# Crystals of four elements: computed volume per atom and transverse speed of sound

We calculated volume per atom and transverse speed of sound for 11 crystals of four elements with optPBE-vdW in VASP, and the results are collected in the table below.

| crystal | structure | volume per atom (Å³) | transverse speed of sound (km/s) |
|---|---|---|---|
| TaNbBi2O8 | P2 | 13.73 | 2.460 |
| SiBPN4 | R3 | 11.96 | 5.894 |
| ZnAlPSe | R3m | 22.26 | 3.123 |
| ZnAlSbSe | R3m | 27.43 | 2.425 |
| Zn2GaPN4 | I-4 | 11.01 | 4.308 |
| KLiTa2O6 | Fm-3m | 12.81 | 4.193 |
| Zn3Be2Se4S | I-4m2 | 20.59 | 2.742 |
| Zn2AlAgTe4 | I-42m | 30.88 | 1.868 |
| Sn4TeSeS6 | R3m | 26.22 | 2.170 |
| ZnAlSeN | R3m | 16.17 | 3.180 |
| Mg2GeSnO6 | R3 | 10.86 | 4.053 |

The transverse speed of sound is highest for SiBPN4, at 5.894 km/s, and lowest for Zn2AlAgTe4, at 1.868 km/s. Sorting by transverse speed of sound mostly sorts by volume per atom in reverse: crystals with a higher transverse speed of sound generally show a smaller volume per atom.

SiBPN4 and Mg2GeSnO6 are a case where it does not hold. SiBPN4 has 5.894 km/s for transverse speed of sound and Mg2GeSnO6 has 4.053 km/s, yet the volume per atom of SiBPN4 is larger, at 11.96 Å³ against 10.86 Å³. Close transverse speed of sound values do not guarantee close volume per atom values. TaNbBi2O8 and ZnAlSbSe sit at 2.460 km/s and 2.425 km/s for transverse speed of sound, but at 13.73 Å³ and 27.43 Å³ for volume per atom.